Computed density and volume per atom for crystals of two elements

The values in this table come from LDA-PW92 calculations in ABACUS and cover the density and volume per atom of 9 crystals of two elements. Unlike the other columns, the mean atomic mass requires no calculation beyond the formula.

```
crystal    structure  density (g/cm³)  volume per atom (Å³)  mean atomic mass (u)
BN       zinc blende              3.6                  5.74                  12.4
FeO        rock salt              6.5                  9.23                  35.9
SiC      zinc blende              3.3                 10.11                  20.0
GaN         wurtzite              6.3                 11.04                  41.9
ZrS2       CdI2 type              4.1                 21.17                  51.8
CdS      zinc blende              5.0                 23.93                  72.2
HgS      zinc blende              7.9                 24.49                 116.3
KCl        rock salt              2.2                 28.01                  37.3
PbTe       rock salt              8.6                 32.51                 167.4
```

The highest density belongs to PbTe (8.6 g/cm³), the lowest to KCl (2.2 g/cm³). A higher density tends to go with a higher mean atomic mass in this table. The tendency does not hold between FeO and ZrS2: the density is 6.5 g/cm³ for FeO and 4.1 g/cm³ for ZrS2, but the mean atomic mass is 35.9 u for FeO and 51.8 u for ZrS2, so FeO has the lower mean atomic mass. The heavier atoms of ZrS2 would on their own raise the density, but the volume per atom of ZrS2, 21.17 Å³, exceeds that of FeO, 9.23 Å³, by enough to make ZrS2 the less dense crystal. The comparison of BN with KCl gives another counterexample. Although BN has the higher density of the two (3.6 g/cm³ against 2.2 g/cm³), its mean atomic mass is lower than that of KCl, at 12.4 u against 37.3 u. Density equals the mean atomic mass over the volume per atom. For KCl the volume per atom is 28.01 Å³, for BN it is 5.74 Å³, and this gap is large enough that KCl ends up less dense despite its heavier atoms.